For 11 crystals that contain phosphorus, the density, elastic constant C12 and maximum zone-centre phonon frequency without LO shift were calculated with PET-OMAD-S using UPET 0.3.1, and the table gives the results.

| crystal | structure | density (g/cm³) | C12 (GPa) | max. phonon at Γ, no LO shift (cm⁻¹) |
|---|---|---|---|---|
| TaP | I4_1md | 11.39 | 168.8 | 394.15 |
| TaNb2P3 | P-6m2 | 8.21 | 109.8 | 392.93 |
| CaPd2P2 | I4/mmm | 6.42 | 63.1 | 451.29 |
| MgAgP | half-Heusler | 4.91 | 82.1 | 221.35 |
| Ga6SbAs2P3 | P3m1 | 4.87 | 47.0 | 355.67 |
| AlIn4P5 | I-4 | 4.38 | 46.5 | 402.09 |
| AlGa4P5 | I-4 | 3.79 | 49.2 | 419.94 |
| AlGa4P5 | R3m | 3.79 | 49.9 | 442.95 |
| La2Be3P4 | P-6m2 | 3.64 | 33.2 | 702.64 |
| Ca2LaPC | P4mm | 3.55 | 41.4 | 483.29 |
| AlBP2 | P3m1 | 2.63 | 49.8 | 680.08 |

In most pairs, the crystal with the higher maximum zone-centre phonon frequency without LO shift has the lower density. Compare TaP with MgAgP: the maximum zone-centre phonon frequency without LO shift is 394.15 cm⁻¹ against 221.35 cm⁻¹, while the density is 11.39 g/cm³ against 4.91 g/cm³, so TaP has the higher density despite the higher maximum zone-centre phonon frequency without LO shift.